**Ionisation energy, mean nearest-neighbour distance and surface energy of films with (100) faces**

This table covers 11 films with (100) faces. It gives their ionisation energy, mean nearest-neighbour distance and surface energy, calculated with PBE. The program was GPAW.

<table>
<tr><th>crystal</th><th>crystal structure</th><th>film</th><th>ionisation energy (eV)</th><th>mean nearest-neighbour distance (Å)</th><th>surface energy (J/m²)</th></tr>
<tr><td>ZrTiO4(100)</td><td>I-4m2</td><td>3.9 Å</td><td>7.180</td><td>1.9101</td><td>0.557</td></tr>
<tr><td>SiGeO4(100)</td><td>P2_1</td><td>8.8 Å</td><td>7.141</td><td>1.6512</td><td>1.190</td></tr>
<tr><td>ZrHfO4(100)</td><td>Pmmn</td><td>3.6 Å</td><td>6.209</td><td>1.9935</td><td>0.813</td></tr>
<tr><td>ZnCd2S3(100)</td><td>I-4m2</td><td>8.1 Å</td><td>5.968</td><td>2.4127</td><td>0.356</td></tr>
<tr><td>BaZrS3(100)</td><td>Pnma</td><td>10.8 Å</td><td>5.761</td><td>2.6100</td><td>0.497</td></tr>
<tr><td>Al2GaP3(100)</td><td>I-4m2</td><td>7.7 Å</td><td>5.659</td><td>2.3580</td><td>0.840</td></tr>
<tr><td>Na3PSe4(100)</td><td>P-42_1c</td><td>7.4 Å</td><td>5.615</td><td>2.4957</td><td>0.200</td></tr>
<tr><td>Si2C(100)</td><td>Imm2</td><td>8.1 Å</td><td>5.163</td><td>1.9503</td><td>1.562</td></tr>
<tr><td>In2SbAs(100)</td><td>Pmn2_1</td><td>4.5 Å</td><td>4.968</td><td>2.6815</td><td>0.317</td></tr>
<tr><td>AlGa2SbAs2(100)</td><td>I-4m2</td><td>6.3 Å</td><td>4.795</td><td>2.5246</td><td>0.585</td></tr>
<tr><td>AlIn2Sb3(100)</td><td>I-4m2</td><td>6.9 Å</td><td>4.665</td><td>2.7816</td><td>0.432</td></tr>
</table>

As a rule, the mean nearest-neighbour distance is smaller where the ionisation energy is higher. The rule is not strict. Compare ZnCd2S3(100) and Si2C(100). The ionisation energy of ZnCd2S3(100) is higher: 5.968 eV against 5.163 eV. But its mean nearest-neighbour distance is larger: 2.4127 Å against 1.9503 Å. ZrTiO4(100) has the highest ionisation energy in the table, 7.180 eV. AlIn2Sb3(100) has the lowest ionisation energy, 4.665 eV.